Defect formation energy and gap between filled and empty levels for point defects in crystals that contain strontium

I ran r2SCAN calculations in VASP for 15 point defects in crystals that contain strontium, and the table gives the resulting defect formation energy and gap between filled and empty levels.

<table>
<tr><th>crystal</th><th>crystal structure</th><th>defect</th><th>defect formation energy (eV)</th><th>gap between filled and empty levels (eV)</th></tr>
<tr><td>SrTa2O6</td><td>P4/mmm</td><td>Sr vacancy, cell of 35 atoms</td><td>10.038</td><td>0.00</td></tr>
<tr><td>Sr2PdO3</td><td>Immm</td><td>Sr interstitial, cell of 31 atoms</td><td>2.512</td><td>0.08</td></tr>
<tr><td>Sr2SnS4</td><td>Ama2</td><td>Sr vacancy (7-fold site), cell of 27 atoms</td><td>6.632</td><td>1.93</td></tr>
<tr><td>SrHBr</td><td>P4/nmm</td><td>Br vacancy, cell of 23 atoms</td><td>4.385</td><td>0.61</td></tr>
<tr><td>SrZnSbF</td><td>P4/nmm</td><td>Zn interstitial, cell of 33 atoms</td><td>2.505</td><td>0.00</td></tr>
<tr><td>SrCaTi2O6</td><td>I-42m</td><td>Sr-on-Ca antisite, cell of 40 atoms</td><td>-0.106</td><td>2.56</td></tr>
<tr><td>Sr2MnO4</td><td>I4/mmm</td><td>Mn-on-Sr antisite, cell of 28 atoms</td><td>3.949</td><td>0.15</td></tr>
<tr><td>Sr4Se3S</td><td>Pm-3m</td><td>S interstitial, cell of 33 atoms</td><td>0.979</td><td>2.61</td></tr>
<tr><td>Sr2ZrTiO6</td><td>I4/m</td><td>Zr-on-Sr antisite, cell of 40 atoms</td><td>2.612</td><td>0.04</td></tr>
<tr><td>SrAgAs</td><td>P6_3/mmc</td><td>F interstitial, cell of 25 atoms</td><td>-3.730</td><td>0.00</td></tr>
<tr><td>Sr3As2O8</td><td>R-3m</td><td>O vacancy (2-fold site), cell of 51 atoms</td><td>2.975</td><td>4.01</td></tr>
<tr><td>Sr2Au2AsP</td><td>P-6m2</td><td>Au vacancy (next to 3 As), cell of 23 atoms</td><td>0.689</td><td>0.00</td></tr>
<tr><td>SrLu2O4</td><td>Cmcm</td><td>Lu-on-Sr antisite, cell of 28 atoms</td><td>0.692</td><td>0.00</td></tr>
<tr><td>SrHfO3</td><td>Pnma</td><td>Sr vacancy, cell of 39 atoms</td><td>9.682</td><td>0.00</td></tr>
<tr><td>Sr6BiSbN2</td><td>Fm-3m</td><td>Kr interstitial, cell of 31 atoms</td><td>4.625</td><td>0.09</td></tr>
</table>

The F interstitial in SrAgAs shows the lowest defect formation energy (-3.730 eV), and the Sr vacancy in SrTa2O6 the highest (10.038 eV). Comparing the gap between filled and empty levels with the defect formation energy across the table, no consistent relation emerges. The 3 crystals that contain arsenic have a mean defect formation energy of -0.022 eV, against 4.042 eV for the others.